Table of distance to the site's neighbours, maximum gap near the Fermi level and change in volume per atom: point defects in crystals that contain gallium

The table below gives the distance to the site's neighbours, maximum gap near the Fermi level and change in volume per atom of 13 point defects in crystals that contain gallium. All values were calculated with PBEsol in the unnamed code.

```
crystal      crystal structure                                           defect  mean distance to neighbours (Å)  max. gap near the Fermi level (eV)  change in volume (%)
LuYGa2O6                  Imm2                                         16.7% Cl                           2.6062                                2.03                 22.10
Al2Ga2SnO8                C2/m                                         6.25% Cl                           2.4632                                2.16                  7.11
ScGaCu2O4                P-3m1                       Cd-doped, cell of 32 atoms                           2.2335                                1.31                  3.46
Ga2AsP                  Pmn2_1                       Te-doped, cell of 32 atoms                           2.6735                                0.82                  3.19
NbGaO4                    C2/m                       Sn-doped, cell of 36 atoms                           2.0578                                3.48                  2.02
InGaZnO4                   R3m                       Ir-doped, cell of 28 atoms                           2.0285                                0.72                  1.83
Ga3AlAs4                 P-4m2  8.33% Sn, +1% biaxial strain in the (001) plane                           2.6313                                0.47                  1.48
GaAgO2                    R-3m                                         7.69% Hg                           2.1846                                0.54                  0.82
Ga2O3                     C2/m                       Rh-doped, cell of 30 atoms                           2.0291                                0.94                  0.60
GaP                zinc blende                                         6.25% Ge                           2.3817                                1.09                  0.25
YScGaN3                   P3m1                                           25% Ge                           2.1503                                0.48                 -0.20
GaCuSe2                  I-42d                       Ir-doped, cell of 32 atoms                           2.3819                                0.23                 -0.41
Al3GaSb2AsP                 Pm                       Ge-doped, cell of 32 atoms                           2.4646                                0.54                 -1.44
```

If one sorts the crystals by change in volume per atom, the maximum gap near the Fermi level mostly increases along with it: a larger change in volume per atom tends to come with a larger maximum gap near the Fermi level. Compare Ir-doped InGaZnO4 with GaP with 6.25% Ge. The change in volume per atom of Ir-doped InGaZnO4 is larger (1.83 % against 0.25 %), while its maximum gap near the Fermi level is smaller (0.72 eV against 1.09 eV), contrary to the tendency. Of the crystals in the table, Sn-doped NbGaO4 has the largest maximum gap near the Fermi level (3.48 eV) and Ir-doped GaCuSe2 the smallest (0.23 eV). Averaged over the 7 crystals that contain oxygen, the maximum gap near the Fermi level is 1.60 eV. The remaining crystals give a mean of 0.60 eV.